Comparison of layer spacing, density of states near the Fermi level and mean nearest-neighbour distance across sheets that contain selenium

The values of layer spacing, density of states near the Fermi level and mean nearest-neighbour distance shown here for 9 sheets that contain selenium come from PBE+D3(BJ) calculations carried out in VASP 6.6.1.

```
crystal                               form  layer spacing (Å)  DOS within 0.2 eV of the Fermi level (states/eV per atom)  mean nearest-neighbour distance (Å)
TiSnSe3S                          3 layers             5.9823                                                        0.2                                 2.54
HfNbSe4                           2 layers             6.0798                                                        0.4                                 2.62
HfTeSe                            4 layers             6.3118                                                        0.2                                 2.73
VTeSe                             3 layers             6.2393                                                        0.6                                 2.54
TaMoSe4                           2 layers             6.3116                                                        0.6                                 2.55
HgSnTeSe                          2 layers             7.9850                                                        0.2                                 2.79
NbMoSeS3                          2 layers             5.9858                                                        0.5                                 2.44
HfTaSe4                           2 layers             6.1077                                                        0.4                                 2.61
TiSe2     turned 180°, Se over a deeper Se             6.0844                                                        0.3                                 2.54
```

The mean nearest-neighbour distance and the layer spacing go roughly together in this table, in that a larger mean nearest-neighbour distance usually comes with a larger layer spacing. One exception is HfNbSe4 against VTeSe: HfNbSe4 has the larger mean nearest-neighbour distance (2.62 Å against 2.54 Å), yet its layer spacing is smaller, at 6.0798 Å compared with 6.2393 Å. The layer spacing ranges from 5.9823 Å for TiSnSe3S up to 7.9850 Å for HgSnTeSe.